# Maximum shift of a host atom and gap between filled and empty levels of point defects in crystals that contain oxygen

VASP was used with r2SCAN to calculate maximum shift of a host atom and gap between filled and empty levels. The calculations cover 6 point defects in crystals that contain oxygen. The table below gives the results.

```
crystal    crystal structure                             defect  max. shift of a host atom (Å)  gap between filled and empty levels (eV)
KNbO3                   Amm2        K vacancy, cell of 29 atoms                           0.05                                       0.0
ZnGa2O4               spinel       Zn vacancy, cell of 27 atoms                           0.12                                       0.2
ZrTiPb2O6               Pmm2   H interstitial, cell of 31 atoms                           0.27                                       0.0
CaTeO4                I4_1/a  Ca interstitial, cell of 25 atoms                           1.40                                       2.5
GaInO3                   R3c   H interstitial, cell of 41 atoms                           0.21                                       0.0
Zr2HfTiO8              I-42m  Hf interstitial, cell of 25 atoms                           0.35                                       0.3
```

Crystals with a larger maximum shift of a host atom mostly have a larger gap between filled and empty levels as well. Compare the H interstitial in ZrTiPb2O6 with the Zn vacancy in ZnGa2O4. The maximum shift of a host atom is 0.27 Å for the H interstitial in ZrTiPb2O6 and 0.12 Å for the Zn vacancy in ZnGa2O4, so it is larger for the H interstitial in ZrTiPb2O6. The gap between filled and empty levels is 0.0 eV for the H interstitial in ZrTiPb2O6 and 0.2 eV for the Zn vacancy in ZnGa2O4, which is smaller for the H interstitial in ZrTiPb2O6.